Results for crystals that contain germanium: Poisson's ratio and volume per atom

This table collects 10 crystals that contain germanium. Their Poisson's ratio and volume per atom were calculated with SevenNet at the SevenNet-0+D3(BJ) level.

| crystal | structure | Poisson's ratio | volume per atom (Å³) |
|---|---|---|---|
| Si3Ge3As2P4 | Cm | 0.349 | 21.03 |
| Li4Si3GeO10 | P1 | 0.264 | 11.67 |
| ZrHfGe2O8 | I-4 | 0.333 | 10.52 |
| Li8Ge2SO7 | Pm | 0.281 | 10.50 |
| La2SiGeO7 | Cm | 0.369 | 15.30 |
| Zn2GeSnO6 | C2/m | 0.275 | 11.56 |
| MgCdGe2As4 | I-4 | 0.392 | 24.89 |
| Hf2GeSnO8 | Cmm2 | 0.296 | 11.76 |
| Li8GeO6 | R-3 | 0.264 | 7.94 |
| HfGeO4 | Pc | 0.313 | 10.54 |

If you split the table, the 3 crystals that contain lithium come to a mean Poisson's ratio of 0.270, compared with 0.332 for the rest. As a rule of thumb for this set, the higher the Poisson's ratio, the larger the volume per atom, with some exceptions. The trend does not hold for ZrHfGe2O8 and Li4Si3GeO10. ZrHfGe2O8 has a higher Poisson's ratio than Li4Si3GeO10 (0.333 and 0.264). Its volume per atom of 10.52 Å³ is still smaller than the 11.67 Å³ of Li4Si3GeO10.